## Computed minimum direct gaps for a set of crystals of space group I4_1/a

Using VASP at the HSE06 level, we have calculated the minimum direct gaps of 8 crystals of space group I4_1/a. The results are collected in the table below. The calculations employ structures relaxed in advance with PBEsol. The mean atomic mass is not a calculated quantity but follows directly from the chemical formula.

| crystal | mean atomic mass (u) | minimum direct gap (eV) |
|---|---|---|
| TiGeO4 | 31 | 4.268 |
| KTcO4 | 33 | 4.791 |
| ZrTiO4 | 34 | 5.013 |
| YVO4 | 34 | 4.332 |
| ZrGeO4 | 38 | 5.922 |
| VInO4 | 38 | 3.233 |
| RbTcO4 | 41 | 4.910 |
| BiVO4 | 54 | 3.261 |

Across the table, the minimum direct gap spans from 3.233 eV in VInO4 up to 5.922 eV in ZrGeO4. The minimum direct gap and the mean atomic mass do not appear to be related in any systematic way here.